# Calculated ionisation energy, band gap and electron affinity of films with (10-10) faces

For 11 films with (10-10) faces, the table lists ionisation energy, band gap and electron affinity as calculated at the HSE06@PBE level in GPAW. I took the structures from an earlier relaxation at the r2SCAN level.

| crystal | crystal structure | film | ionisation energy (eV) | band gap (eV) | electron affinity (eV) |
|---|---|---|---|---|---|
| ZnO(10-10) | wurtzite | 8.5 Å | 7.242 | 2.680 | 4.56 |
| Ga6SbAs5(10-10) | P31m | 6.1 Å | 5.533 | 1.290 | 4.24 |
| ZnS(10-10) | P6_3mc | 10.9 Å | 5.870 | 2.098 | 3.77 |
| MgTe(10-10) | P6_422 | 14.2 Å | 6.135 | 2.414 | 3.72 |
| GaP(10-10) | wurtzite | 13.3 Å | 5.630 | 2.020 | 3.61 |
| MgS(10-10) | P6_3mc | 3.5 Å | 5.445 | 2.126 | 3.32 |
| Mg2SnS3(10-10) | P-3m1 | 16.4 Å | 4.390 | 1.465 | 2.93 |
| YAuO2(10-10) | P6_3/mmc | 6.1 Å | 6.137 | 3.767 | 2.37 |
| CsCdBr3(10-10) | P6_3/mmc | 13.2 Å | 6.534 | 4.170 | 2.36 |
| MgO(10-10) | wurtzite | 14.3 Å | 6.735 | 4.530 | 2.20 |
| SiC(10-10) | wurtzite | 5.4 Å, H-capped | 5.685 | 4.484 | 1.20 |

At the top end of band gap is MgO(10-10) with 4.530 eV. At the bottom end is Ga6SbAs5(10-10) with 1.290 eV. Crystals with a higher ionisation energy mostly have a larger band gap as well. ZnO(10-10) goes against this. Its ionisation energy is higher than that of SiC(10-10) (7.242 eV against 5.685 eV), yet its band gap is smaller (2.680 eV against 4.484 eV). Mean band gap: 1.896 eV for the 3 crystals that contain sulfur, 3.169 eV for the rest. With ionisation energy values of 5.630 eV and 5.685 eV, GaP(10-10) and SiC(10-10) are almost equal in this respect, yet their band gap differs clearly: 2.020 eV against 4.484 eV.